Results for crystals that contain sulfur: band gaps

Calculated band gaps for 12 crystals that contain sulfur are tabulated here. Method: TASK, program: GPAW 26.7.0. Relaxation was done separately, with r2SCAN+D3(BJ), ahead of these calculations. Unlike the other columns, the mean atomic mass needs no calculation: the formula fixes it.

| crystal | band gap (eV) | mean atomic mass (u) |
|---|---|---|
| WSeS (P-6m2) | 0.818 | 98.3 |
| PtS2 (CdI2 type) | 0.930 | 86.4 |
| WS2 (P6_3/mmc) | 1.330 | 82.7 |
| HfS2 (CdI2 type) | 1.871 | 80.9 |
| GeSnSe3S (P3m1) | 0.721 | 76.7 |
| ZrSeS (P6_3mc) | 1.448 | 67.4 |
| Ga2SeS (Cm) | 2.366 | 62.6 |
| ZrS2 (CdI2 type) | 1.618 | 51.8 |
| As2S3 (P2_1/c) | 2.582 | 49.2 |
| P2S3 (P2_1/c) | 2.854 | 31.6 |
| BeS (P-3m1) | 4.846 | 20.5 |
| H2C7S6 (P-1) | 1.425 | 18.6 |

The band gap tends to fall as the mean atomic mass rises, with some exceptions. Not every pair follows this. For Ga2SeS the mean atomic mass is 62.6 u, for H2C7S6 it is 18.6 u, yet the band gap of Ga2SeS, at 2.366 eV, is larger than the 1.425 eV of H2C7S6. GeSnSe3S and PtS2 give one more exception. Although the mean atomic mass of PtS2 is higher (86.4 u compared with 76.7 u), the band gap of PtS2 is larger: 0.930 eV compared with 0.721 eV for GeSnSe3S.